### Table of maximum zone-centre phonon frequency without LO shift and lattice parameter b for crystals of space group Imma that contain oxygen

This table gives calculated maximum zone-centre phonon frequency without LO shift and lattice parameter b for 6 crystals of space group Imma that contain oxygen. The method is SevenNet-l3i5+D3(BJ), and the calculations were done in SevenNet 0.13.0.

| crystal | max. phonon at Γ, no LO shift (cm⁻¹) | b (Å) |
|---|---|---|
| BaZrSi2O7 | 913.5 | 7.123 |
| BaHfGe2O7 | 828.3 | 7.283 |
| BaZrGe2O7 | 791.0 | 7.299 |
| BaGe2SnO7 | 891.7 | 7.303 |
| BaZrSn2O7 | 801.4 | 7.578 |
| BaZrPb2O7 | 701.3 | 7.753 |

BaZrPb2O7 has the largest lattice parameter b in the table, 7.753 Å. The smallest lattice parameter b belongs to BaZrSi2O7, at 7.123 Å. The lattice parameter b mostly runs against the maximum zone-centre phonon frequency without LO shift. A higher maximum zone-centre phonon frequency without LO shift usually comes with a smaller lattice parameter b. Compare BaGe2SnO7 with BaHfGe2O7. With 891.7 cm⁻¹ against 828.3 cm⁻¹, BaGe2SnO7 has the higher maximum zone-centre phonon frequency without LO shift. Its lattice parameter b, however, is larger, at 7.303 Å against 7.283 Å. Replacing one element by the next one down its group raises the lattice parameter b each time: BaZrSi2O7 7.123 Å, BaZrGe2O7 7.299 Å, BaZrSn2O7 7.578 Å, BaZrPb2O7 7.753 Å.